For each of 10 films that contain aluminium, we calculated the electron affinity and minimum direct gap with PBE+D3, using CP2K, and the results are collected in the table below. Keep in mind that a different method, PBEsol, was used to relax the crystal structures before these calculations were done.

```
crystal	crystal structure	film	electron affinity (eV)	minimum direct gap (eV)
AlInCu2O4(11-20)	P-3m1	4.6 Å	4.15	0.3
GaAlSb2(100)	P-4m2	10.9 Å	4.15	0.9
Al5As2P3(100)	Imm2	7.9 Å	4.40	1.4
Al2SbAs(11-20)	P3m1	4.2 Å	3.81	1.8
AlInO3(11-20)	R3c	7.7 Å	4.89	1.8
GaAlN2(010)	Cm	6.3 Å	3.50	2.4
AlGaO3(100)	C2/m	17.7 Å	3.94	3.3
LiAlO2(001)	P4_12_12	7.8 Å	2.58	3.8
Al2O3(0001)	R-3c	8.7 Å	1.87	5.0
CaLiAlF6(11-20)	P312	7.5 Å	2.33	6.3
```

- As a rule, though not without exceptions, the crystals whose electron affinity is larger have a smaller minimum direct gap.
- Look at AlInO3(11-20) and AlInCu2O4(11-20) to see that the rule is not strict: AlInO3(11-20) has a larger electron affinity (4.89 eV against 4.15 eV), but a larger minimum direct gap (1.8 eV against 0.3 eV).
- The electron affinity is largest for AlInO3(11-20) (4.89 eV) and smallest for Al2O3(0001) (1.87 eV).